We calculated lattice parameter b and lattice parameter a for 7 crystals of space group Ibam with PBE+D3(BJ) in CP2K, and the results are collected in the table below.

```
crystal	b (Å)	a (Å)
SiS2	9.6873	5.264
GeS2	9.2289	5.532
GeSe2	9.3084	5.951
Ca2ZnBi2	13.1857	6.775
Sr2ZnBi2	13.7894	7.023
Ba2ZnBi2	14.4268	7.341
Sr2SeCl2	10.7439	7.847
```

Sr2SeCl2 comes out on top for lattice parameter a with 7.847 Å, while SiS2 sits at the bottom with 5.264 Å. In most cases a larger lattice parameter a goes along with a larger lattice parameter b.

Compare Sr2SeCl2 with Sr2ZnBi2: Sr2SeCl2 has the larger lattice parameter a, 7.847 Å against 7.023 Å, and still its lattice parameter b is smaller, 10.7439 Å against 13.7894 Å. The series Ca2ZnBi2 6.775 Å, Sr2ZnBi2 7.023 Å, Ba2ZnBi2 7.341 Å swaps one element for the next one down its group, and the lattice parameter a goes up each time. The 3 crystals that contain zinc have a mean lattice parameter a of 7.046 Å, against 6.149 Å for the rest.